Crystals that contain selenium: band gap and effective hole mass

None of the numbers in this table were measured. They are the band gap and effective hole mass of 9 crystals that contain selenium, computed with LDA in CP2K 2026.2. The mean atomic mass in the table is not a result of the calculations. It follows directly from the chemical formula.

```
crystal       structure  band gap (eV)  mean atomic mass (u)  hole mass (mₑ)
Al3GaSe6             Cm           1.07                    62             0.8
ScSb3Te5Se           Cm           0.37                   113             0.5
AlGaIn4Se3S3         Cm           1.27                    74             0.4
Sc3SbTe3Se3          Pm           0.63                    88             0.3
Cd4PbTe4Se          R3m           0.52                   125             0.3
Zn3CdSeS3          P3m1           1.24                    60             0.3
Zn2SeS              R3m           1.39                    60             0.3
Ga4TeSe2S            Cm           0.62                    75             0.2
Cd3SeS2            Imm2           0.64                    80             0.2
```

There is a general tendency in the table for a higher mean atomic mass to go along with a smaller band gap. The tendency does not hold everywhere. Compared with Al3GaSe6, AlGaIn4Se3S3 has a higher mean atomic mass (74 u against 62 u) but a larger band gap (1.27 eV against 1.07 eV). Whether every crystal listed here can actually be made is a question these calculations do not answer, and some of them have so far existed only in theory.